### Computed band gaps for a set of crystals that contain hafnium

For 19 crystals that contain hafnium, the band gaps were calculated with G0W0@PBE, using ABINIT 10.8.3. The table collects the results. The crystal structures had been relaxed with PBEsol before these calculations. Unlike the other columns, the mean atomic mass comes from the chemical formula, not from the calculations.

| crystal | structure | mean atomic mass (u) | band gap (eV) |
|---|---|---|---|
| HfSiC2 | P3m1 | 57.65 | 1.58 |
| HfTiO4 | P4/mmm | 48.39 | 2.72 |
| BaHfS3 | P3m1 | 82.40 | 2.46 |
| HfPtSi | half-Heusler | 133.89 | 1.72 |
| CaHfO3 | cubic perovskite | 53.31 | 5.26 |
| HfSnO4 | P4/mmm | 60.20 | 1.89 |
| HfNiSi | half-Heusler | 88.42 | 1.30 |
| ZrHfO4 | P-4m2 | 55.62 | 5.90 |
| BaHfS3 | P4mm | 82.40 | 1.33 |
| ZrHfO4 | P4/mmm | 55.62 | 4.88 |
| ZrHfS4 | Cmmm | 66.33 | 1.05 |
| ZrHfSe4 | P-4m2 | 97.60 | 0.69 |
| HfTiO4 | P-4m2 | 48.39 | 3.95 |
| SrHfS3 | P3m1 | 72.46 | 2.35 |
| SrHfO3 | cubic perovskite | 62.82 | 5.54 |
| HfSiO4 | F-43m | 45.10 | 6.99 |
| BaHfS3 | cubic perovskite | 82.40 | 1.32 |
| HfSnO4 | Cmmm | 60.20 | 4.04 |
| HfO2 | fluorite | 70.16 | 5.51 |

The mean atomic mass and the band gap tend to move in opposite directions: a higher mean atomic mass usually comes with a smaller band gap. The tendency does not hold for SrHfO3 and HfTiO4 (P4/mmm). The mean atomic mass of SrHfO3 is higher (62.82 u against 48.39 u), but its band gap is larger (5.54 eV against 2.72 eV). HfPtSi and ZrHfS4 also break the trend. The mean atomic mass of HfPtSi is higher (133.89 u vs. 66.33 u), but its band gap is larger (1.72 eV vs. 1.05 eV). Of all entries, HfSiO4 shows the largest band gap and ZrHfSe4 the smallest band gap.